### Formation energy, volume per atom and net spin moment per atom of crystals that contain platinum

For 15 crystals that contain platinum, the formation energy, volume per atom and net spin moment per atom were calculated with PBE+U in VASP. The results are listed in the table below. Unlike the calculated properties, the mean atomic mass requires nothing beyond the formula.

```
crystal             formation energy (eV/atom)  volume per atom (Å³)  net moment per atom (μB)  mean atomic mass (u)
BaGd2PtO5 (P4/mbm)                       -3.02                 14.78                     1.556                  80.8
Ba7FePt2O12 (R32)                        -2.41                 16.91                     0.182                  72.7
Ba3CoPtO6 (C2/c)                         -2.27                 15.71                     0.273                  69.3
RbNiPtF5 (Imma)                          -2.17                 16.02                     0.000                  54.3
NaCoPtF6 (P4_2nm)                        -2.10                 13.43                     0.222                  43.4
Cr2NiPtO6 (Cmmm)                         -1.62                 11.07                     0.626                  45.4
SrMn3Pt4O12 (Im-3)                       -1.48                 11.69                     0.246                  61.2
LiGdPt6O8 (Pm-3)                         -1.33                 12.45                     0.436                  91.4
GdPt2Si2 (P4/nmm)                        -1.07                 17.65                     1.469                 120.7
Gd2Pt3Ge2 (Pbam)                         -1.02                 19.15                     2.014                 149.3
GdPt2P2 (P4/nmm)                         -0.94                 17.53                     1.417                 121.9
Gd3Pt7B2 (R-3m)                          -0.89                 16.92                     1.797                 154.9
Eu2InPt2 (C2/c)                          -0.84                 25.04                     2.856                 161.8
EuPtGe2 (Immm)                           -0.73                 21.18                     1.764                 123.1
Li3EuNi5Pt3 (R3m)                        -0.24                 15.35                     0.516                  87.6
```

No crystal in the table exceeds the formation energy of Li3EuNi5Pt3, which is -0.24 eV/atom, and none falls below that of BaGd2PtO5, which is -3.02 eV/atom. There is a general tendency for the formation energy to be higher where the mean atomic mass is higher. Compare BaGd2PtO5 (mean atomic mass 80.8 u, formation energy -3.02 eV/atom) with Cr2NiPtO6 (mean atomic mass 45.4 u, formation energy -1.62 eV/atom). The mean atomic mass is higher for BaGd2PtO5, but the formation energy is lower, contrary to the tendency. The mean formation energy is -2.57 eV/atom for the 3 crystals that contain barium and -1.20 eV/atom for all others.